Crystals of space group R3m: calculated elastic constant C13, Debye temperature and shear modulus

This entry collects elastic constant C13, Debye temperature and shear modulus for 10 crystals of space group R3m. The values come from MACE-MPA-0 calculations carried out in MACE.

```
crystal     C13 (GPa)  elastic Debye temperature (K)  shear modulus (GPa)
AlAgTe2            27                            138                    9
Fe4CoNi3           95                            351                   46
YSc2Al2P5          58                            472                   49
In5As4N            39                            211                   20
LuYBiP             61                            225                   32
TiCoSi2Ge2         81                            428                   57
AlGa4As5           37                            307                   34
MgGeN2             50                            562                   64
Al8SbP7            53                            462                   40
Ge2SnPb            23                            160                   14
```

There is a broad tendency for the Debye temperature and the shear modulus to rise together, with some exceptions. YSc2Al2P5 does not follow this pattern: its Debye temperature is higher than that of TiCoSi2Ge2 (472 K against 428 K), yet its shear modulus is lower (49 GPa against 57 GPa). Of the crystals listed, MgGeN2 has the highest Debye temperature (562 K) and AlAgTe2 the lowest (138 K).